In this example we computed the distance to the site's neighbours and density of states near the Fermi level of 10 point defects in crystals that contain molybdenum. Every calculation used PBE+D3(BJ) and was run in VASP 6.6.1.

```
crystal    crystal structure                      defect  mean distance to neighbours (Å)  DOS within 0.4 eV of the Fermi level (states/eV per atom)
ReMoSeS3                  Pm                    16.7% Cl                            2.726                                                       0.40
TaWMo2Se8               P3m1  Bi-doped, cell of 36 atoms                            3.025                                                       0.19
HfMoS4                 P-6m2                      25% Bi                            2.986                                                       0.56
WMo3Te8                   Pm                    6.25% Sb                            2.797                                                       0.34
WMoTe4                P2_1/m                    6.25% Sb                            2.814                                                       0.32
MoTeS                     Pm                      25% Bi                            2.852                                                       0.47
NbMo3Se8               P-6m2  Ta-doped, cell of 48 atoms                            2.570                                                       0.22
TaMoS4                 P-6m2  Nb-doped, cell of 24 atoms                            2.453                                                       0.34
VW2MoS8                 P3m1                    12.5% Sb                            2.896                                                       0.28
MoTeSe                    Pm                    12.5% Sb                            2.929                                                       0.42
```

The density of states near the Fermi level was highest for HfMoS4 with 25% Bi at 0.56 states/eV per atom and lowest for Bi-doped TaWMo2Se8 at 0.19 states/eV per atom. Sorting the crystals by density of states near the Fermi level did not put the distance to the site's neighbours in any clear order. We split the table into two groups. The 4 crystals that contain tungsten had a mean density of states near the Fermi level of 0.28 states/eV per atom, and the rest had a mean of 0.40 states/eV per atom.